Crystals of space group P3m1 and their calculated band gaps

We calculated the band gaps of 11 crystals of space group P3m1 with LDA (VWN) as implemented in FLEUR MaX-R8.1, and the table that follows reports the values obtained. As a preliminary step, the crystal structures had been relaxed with PBEsol, and these structures were then used unchanged. No calculation was needed for the mean atomic mass, which is obtained directly from the chemical formula.

| crystal | mean atomic mass (u) | band gap (eV) |
|---|---|---|
| MgSiN2 | 20 | 1.7 |
| AlInP2 | 51 | 1.3 |
| Al2GaAs2P | 51 | 1.2 |
| Mg3CdTeS3 | 51 | 0.8 |
| ZnCd2Se3 | 88 | 0.4 |
| HgSnS2 | 96 | 0.2 |
| Co5CuPt2 | 94 | 0.0 |
| HgSiBi2 | 162 | 0.0 |
| Au2ICl | 139 | 0.0 |
| AlGaInSb3 | 96 | 0.0 |
| Al3NiPt | 67 | 0.0 |

The mean atomic mass and the band gap broadly move in opposite directions, so that crystals whose mean atomic mass is higher usually have a smaller band gap. One pair that departs from this trend is HgSnS2 and Al3NiPt. Although the mean atomic mass of HgSnS2 is higher (96 u compared with 67 u), its band gap of 0.2 eV is larger than the 0.0 eV found for Al3NiPt.